Data on defect formation energy and density of states near the Fermi level for nitrogen interstitials

Covered here: 9 nitrogen interstitials, each with its defect formation energy and density of states near the Fermi level as calculated by PBEsol in CP2K.

```
crystal	crystal structure	defect	defect formation energy (eV)	DOS within 0.4 eV of the Fermi level (states/eV per atom)
HfN	rock salt	N interstitial, cell of 33 atoms	6.7	0.28
NbN	NiAs type	N interstitial, cell of 37 atoms	4.4	0.21
TiNbCN	R3m	N interstitial, cell of 29 atoms	3.3	0.32
Hf2Ti3CN4	R3m	N interstitial, cell of 41 atoms	3.3	0.33
Ta2Nb3WC3N3	P31m	N interstitial, cell of 37 atoms	3.1	0.31
HfNbCN	P-6m2	N interstitial, cell of 33 atoms	2.9	0.21
Rh	fcc	N interstitial, cell of 28 atoms	1.8	1.30
Ta6O	C2/m	N interstitial, cell of 29 atoms	-2.5	0.53
Nb	bcc	N interstitial, cell of 33 atoms	-2.7	1.10
```

Defect formation energy and density of states near the Fermi level tend to move in opposite directions here: where the defect formation energy is higher, the density of states near the Fermi level is usually lower. Consider the N interstitial in TiNbCN and the N interstitial in HfNbCN. Although the defect formation energy of the N interstitial in TiNbCN is higher (3.3 eV against 2.9 eV), its density of states near the Fermi level is higher: 0.32 states/eV per atom against 0.21 states/eV per atom.

The defects are neutral, and their energies are for atoms exchanged with the pure elements.